Table: Debye temperature and maximum zone-centre phonon frequency without LO shift of crystals of space group I4mm

This table holds Debye temperature and maximum zone-centre phonon frequency without LO shift of 12 crystals of space group I4mm, each computed with PBEsol using VASP.

| crystal | elastic Debye temperature (K) | max. phonon at Γ, no LO shift (cm⁻¹) |
|---|---|---|
| Ti2NbCN2 | 858 | 669.24 |
| Zr2NbCN2 | 696 | 605.49 |
| ZrHf2C2N | 606 | 616.85 |
| Hf2NbC2N | 601 | 623.50 |
| Hf2NbCN2 | 570 | 609.75 |
| Al3CuRu | 510 | 430.65 |
| LaScInN3 | 433 | 566.13 |
| HfTiN2O | 369 | 811.17 |
| AlCu2Ag2 | 291 | 282.56 |
| ZrHfZn | 274 | 190.04 |
| YNbPd | 261 | 200.81 |
| YCdPt | 217 | 206.10 |

The Debye temperature is highest for Ti2NbCN2 and lowest for YCdPt, at 858 K and 217 K. As a rule, though not without exceptions, a crystal with a higher maximum zone-centre phonon frequency without LO shift also has a higher Debye temperature. HfTiN2O and Zr2NbCN2 run against this: HfTiN2O has the higher maximum zone-centre phonon frequency without LO shift (811.17 cm⁻¹ against 605.49 cm⁻¹), yet its Debye temperature is lower, 369 K against 696 K.